What follows is a table of 10 crystals of space group P3m1 that contain carbon. The elastic constant C33, minimum optical phonon frequency and elastic constant C12 given for each were calculated in MACE 0.3.16 with MACE-MPA-0.

| crystal | C33 (GPa) | min. optical phonon at Γ (cm⁻¹) | C12 (GPa) |
|---|---|---|---|
| GeSnPb7C7 | 85 | 13 | 61.5 |
| TaRuCN | 212 | 54 | 67.1 |
| ZrSi4Ge2C3 | 259 | 31 | 99.6 |
| NbSi4Ge2C3 | 166 | 26 | 106.4 |
| TaVC | 455 | 160 | 141.1 |
| Ti2SnCN2 | 296 | 83 | 163.7 |
| Ta3Cr3C4 | 382 | 28 | 173.1 |
| NbWC | 403 | 101 | 173.5 |
| TaNbVC3 | 502 | 112 | 178.9 |
| Ta2Nb3CN4 | 694 | 64 | 262.7 |

The highest minimum optical phonon frequency in the table belongs to TaVC (160 cm⁻¹), the lowest to GeSnPb7C7 (13 cm⁻¹). A higher elastic constant C33 mostly goes together with a higher minimum optical phonon frequency in this table, although some crystals depart from this.

The tendency does not hold for Ta3Cr3C4 and TaRuCN. Here the crystal with the higher elastic constant C33, Ta3Cr3C4 (382 GPa against 212 GPa), has the lower minimum optical phonon frequency: 28 cm⁻¹ against 54 cm⁻¹. It is useful to split the table. The 3 crystals that contain germanium average 23 cm⁻¹ in minimum optical phonon frequency, while the others average 86 cm⁻¹.

Whether all of these crystals can be made is not something a calculation of this kind can show, and some are known only on paper.